Maximum zone-centre phonon frequency without LO shift, longitudinal speed of sound, bulk modulus and elastic constant C44 for a set of crystals of space group I4mm

The following table gathers calculated maximum zone-centre phonon frequency without LO shift, longitudinal speed of sound, bulk modulus and elastic constant C44 for 10 crystals of space group I4mm. The calculations were performed in VASP at the PBEsol level. Whether each of these crystals can be prepared is not something these calculations can establish, and a number of them exist only in theory.

```
crystal    max. phonon at Γ, no LO shift (cm⁻¹)  longitudinal speed of sound (km/s)  bulk modulus (GPa)  C44 (GPa)
HfTaWC3                                  678.17                               6.447               328.3     166.24
ZrTiNbN3                                 608.94                               8.342               284.9     120.08
ZrIrSi3                                  483.09                               5.207               161.2      31.18
TiAlIr                                   373.79                               5.318               177.3     113.18
MnFeCo                                   294.25                               5.690               153.7     137.53
TiWGe                                    290.41                               5.504               198.0      99.65
CoNiCu                                   278.61                               5.924               204.7     131.09
FeCoNi                                   276.58                               5.936               210.5     121.39
SrMg2InGe                                254.79                               4.484                44.3      38.09
BaGa3Pt                                  185.55                               3.667                72.3      37.54
```

Of the crystals in the table, HfTaWC3 has the highest bulk modulus, at 328.3 GPa, and SrMg2InGe the lowest, at 44.3 GPa. The longitudinal speed of sound and the bulk modulus broadly rise together: where the one is higher, the other is usually higher as well. Compare MnFeCo with TiAlIr: the longitudinal speed of sound is higher for MnFeCo (5.690 km/s, against 5.318 km/s), whereas the bulk modulus is lower (153.7 GPa, against 177.3 GPa).